Table of bulk modulus and mean nearest-neighbour distance: crystals of space group P6_3mc

Calculated with PBE+D3(BJ) in VASP, the bulk modulus and mean nearest-neighbour distance of 13 crystals of space group P6_3mc are collected in the table below.

| crystal | bulk modulus (GPa) | mean nearest-neighbour distance (Å) |
|---|---|---|
| HfO2 | 76.1 | 2.10 |
| WTeS | 60.9 | 2.52 |
| ReTeS | 58.7 | 2.50 |
| TaSeS | 55.0 | 2.51 |
| NbSeS | 53.1 | 2.51 |
| SnTe2 | 47.5 | 3.00 |
| NbTeSe | 45.6 | 2.66 |
| TiS2 | 43.0 | 2.41 |
| ZrS2 | 39.0 | 2.56 |
| GeSeS | 38.8 | 2.48 |
| TiTeS | 38.1 | 2.54 |
| SnSe2 | 33.7 | 2.73 |
| GaSe | 32.0 | 2.46 |

No clear link between the bulk modulus and the mean nearest-neighbour distance appears in these data.